Density of states near the Fermi level and mean nearest-neighbour distance of crystals of space group R-3m that contain arsenic

Below are 17 crystals of space group R-3m that contain arsenic. We calculated their density of states near the Fermi level and mean nearest-neighbour distance with PBEsol, using Quantum ESPRESSO 7.5. No calculation is needed for the mean atomic mass. The formula gives it.

| crystal | mean atomic mass (u) | DOS within 0.2 eV of the Fermi level (states/eV per atom) | mean nearest-neighbour distance (Å) |
|---|---|---|---|
| BaNa6As | 44 | 0.54 | 3.18 |
| Hg4As | 175 | 0.47 | 3.05 |
| In2AsP | 84 | 0.53 | 2.76 |
| In4AsP3 | 78 | 0.49 | 2.73 |
| MgGeAs2 | 62 | 0.54 | 2.67 |
| GaAlAs2 | 62 | 0.50 | 2.63 |
| MgSiAs2 | 51 | 0.40 | 2.60 |
| Hf5As4C | 120 | 0.37 | 2.57 |
| Ga2AsP | 61 | 0.46 | 2.57 |
| Al2AsP | 40 | 0.32 | 2.55 |
| Rh4SbAs | 101 | 0.39 | 2.47 |
| Ag4AsF | 88 | 0.18 | 2.46 |
| Rh4PbAs | 116 | 0.63 | 2.46 |
| Rh4SnAs | 101 | 0.57 | 2.45 |
| Rh4SiAs | 86 | 0.52 | 2.42 |
| Rh4AsP | 86 | 0.33 | 2.38 |
| Mo2As2O | 72 | 0.69 | 2.11 |

Knowing the mean nearest-neighbour distance of a crystal in this table does not help you guess its density of states near the Fermi level.